Notes on crystals of space group C2/m that contain tungsten: Young's modulus, longitudinal speed of sound and formation energy

Below you find the Young's modulus, longitudinal speed of sound and formation energy for 9 crystals of space group C2/m that contain tungsten. The numbers are calculated values. We used SevenNet-0 in SevenNet 0.13.0.

```
crystal	Young's modulus (GPa)	longitudinal speed of sound (km/s)	formation energy (eV/atom)
ReW7	102	4.323	-0.0316
CoW7	97	4.405	0.0191
Hf2TaWC4	292	5.630	-0.6664
Hf2VWC4	263	5.883	-0.6281
ZrAlW2C4	102	5.936	-0.1705
W3Mo2Si10	164	5.962	-0.4785
Hf2NbWC4	296	6.003	-0.6397
HfTi2WC4	286	6.510	-0.7266
WMo3N4	362	7.057	-0.4233
```

The highest formation energy belongs to CoW7 (0.0191 eV/atom). The lowest formation energy belongs to HfTi2WC4 (-0.7266 eV/atom). In most cases a higher formation energy goes with a lower Young's modulus. WMo3N4 and HfTi2WC4 break the pattern. WMo3N4 has the higher formation energy, at -0.4233 eV/atom against -0.7266 eV/atom. Its Young's modulus, 362 GPa, is higher than the 286 GPa of HfTi2WC4. Going down a group gives the series Hf2VWC4 -0.6281 eV/atom, Hf2NbWC4 -0.6397 eV/atom, Hf2TaWC4 -0.6664 eV/atom. The formation energy falls from each member to the next.